**Lead-doped crystals that contain tellurium: change in volume per atom and distance to the site's neighbours**

Below are 6 lead-doped crystals that contain tellurium. The change in volume per atom and distance to the site's neighbours shown for them are rev-vdW-DF2 results from Quantum ESPRESSO 7.5.

| crystal | crystal structure | defect | change in volume (%) | mean distance to neighbours (Å) |
|---|---|---|---|---|
| YGe2SbTe5 | P3m1 | Pb-doped, cell of 36 atoms | 0.67 | 3.2111 |
| GeSb4Te7 | P-3m1 | Pb-doped, cell of 36 atoms | 0.09 | 3.2077 |
| GeSb2Te2S2 | R3m | Pb-doped, cell of 28 atoms | 0.26 | 3.0457 |
| Ge2Sb2Te5 | P-3m1 | Pb-doped, cell of 36 atoms | −0.23 | 3.1832 |
| GeSb2Te4 | R3m | Pb-doped, cell of 28 atoms | 0.09 | 3.1859 |
| Sb2Te2Se | R3m | Pb-doped, cell of 35 atoms | 0.48 | 3.1376 |

The distance to the site's neighbours and the change in volume per atom do not track each other here. Knowing one tells you little about the other. Compare Pb-doped YGe2SbTe5 and Pb-doped GeSb4Te7. Their distance to the site's neighbours is nearly the same, 3.2111 Å and 3.2077 Å. Their change in volume per atom is clearly different, 0.67 % and 0.09 %. Pb-doped YGe2SbTe5 has the largest change in volume per atom here, 0.67 %. Pb-doped Ge2Sb2Te5 has the smallest, −0.23 %.